Computed formation energy and mean nearest-neighbour distance for crystals that contain molybdenum

Calculations with PBEsol in VASP 6.6.1 give the formation energy and mean nearest-neighbour distance of 16 crystals that contain molybdenum, collected in the table. Unlike the other columns, the mean atomic mass comes directly from the formula, not from the calculations.

```
crystal,formation energy (eV/atom),mean atomic mass (u),mean nearest-neighbour distance (Å)
CrW2MoO12 (P4),-1.96,44.23,1.77
TiNbMo2O8 (Immm),-2.44,38.39,1.98
Cr2WMoSi8 (P-1),-0.48,50.71,2.52
ZrWMo2N4 (P-3m1),-0.78,65.37,2.17
PtMo (P-3m1),0.07,145.52,2.72
Zr2MoN3 (I4/mmm),-1.42,53.40,2.19
AlPtMo6 (P-4m2),-0.18,99.72,2.53
W2MoS9 (P-3m1),-0.03,62.68,2.31
MoPbSO2 (P4/mmm),-1.18,73.44,2.24
NbMoN2 (Cm),-0.95,54.22,2.17
Ru12WMo3 (Pmm2),-0.06,105.28,2.67
CoMo15 (Pm-3m),0.06,93.64,2.70
BaMoO4 (I4_1/a),-2.64,49.55,1.93
ZrHfMoN3 (P-3m1),-1.42,67.95,2.20
HfTiMoN3 (P3m1),-1.40,60.72,2.15
TaMoO4 (Cmmm),-2.32,56.82,2.00
```

Crystals with a higher formation energy tend to have a larger mean nearest-neighbour distance as well. ZrWMo2N4 departs from this trend: its formation energy of -0.78 eV/atom exceeds the -1.42 eV/atom of ZrHfMoN3, yet its mean nearest-neighbour distance of 2.17 Å is smaller than the 2.20 Å of ZrHfMoN3. The largest mean nearest-neighbour distance belongs to PtMo (2.72 Å), the smallest to CrW2MoO12 (1.77 Å).